Below are lattice parameter c, density, bulk modulus and shear modulus for 6 crystals of space group P31m. All values come from EAM calculations run in LAMMPS.

```json
[
  {"crystal": "Fe2Co3Ni3Pd", "c (Å)": 6.23, "density (g/cm³)": 9.04, "bulk modulus (GPa)": 156.6, "shear modulus (GPa)": 55.19},
  {"crystal": "FeCo3Ni3Pd2", "c (Å)": 6.29, "density (g/cm³)": 9.47, "bulk modulus (GPa)": 157.8, "shear modulus (GPa)": 54.84},
  {"crystal": "Fe3Co3Ni2Pd", "c (Å)": 6.24, "density (g/cm³)": 8.96, "bulk modulus (GPa)": 150.5, "shear modulus (GPa)": 48.68},
  {"crystal": "FeCo3Ni3Pd5", "c (Å)": 8.56, "density (g/cm³)": 10.07, "bulk modulus (GPa)": 158.9, "shear modulus (GPa)": 47.98},
  {"crystal": "Fe3Co3NiPd2", "c (Å)": 6.31, "density (g/cm³)": 9.30, "bulk modulus (GPa)": 153.7, "shear modulus (GPa)": 47.66},
  {"crystal": "FeCoNiPd", "c (Å)": 8.45, "density (g/cm³)": 9.45, "bulk modulus (GPa)": 151.8, "shear modulus (GPa)": 45.61}
]
```

A larger lattice parameter c tends to come with a lower shear modulus. FeCo3Ni3Pd2 and Fe3Co3Ni2Pd go against this. FeCo3Ni3Pd2 has the larger lattice parameter c (6.29 Å against 6.24 Å), yet its shear modulus, 54.84 GPa, is higher than that of Fe3Co3Ni2Pd, 48.68 GPa. The shear modulus ranges from 45.61 GPa for FeCoNiPd to 55.19 GPa for Fe2Co3Ni3Pd.